### Results for point defects in crystals that contain indium: change in volume per atom and distance to the site's neighbours

I computed the change in volume per atom and distance to the site's neighbours for 8 point defects in crystals that contain indium with PBE, using the unnamed code, and collect the results in the following table.

```
crystal    crystal structure                      defect  change in volume (%)  mean distance to neighbours (Å)
GaInN2                   R3m  Pb-doped, cell of 28 atoms                 3.666                            2.303
MnIn2FeO6              P-6m2                      25% Sn                 1.017                            2.199
AlGa4InN6                 Cm   C-doped, cell of 36 atoms                 0.689                            2.012
Ga2InAs2P               P3m1                    12.5% Si                 0.127                            2.392
AlIn3As4               P-43m  Zn-doped, cell of 32 atoms                -0.110                            2.505
In5As2P3                  Cm                    16.7% Si                -0.304                            2.590
Sc3InN4                 C2/m  Sn-doped, cell of 32 atoms                -0.419                            2.256
In2O3                   R-3c  Ge-doped, cell of 30 atoms                -1.173                            2.003
```

The change in volume per atom is largest for Pb-doped GaInN2, with 3.666 %, and smallest for Ge-doped In2O3, with -1.173 %. The change in volume per atom and the distance to the site's neighbours do not appear to be related in any clear way here.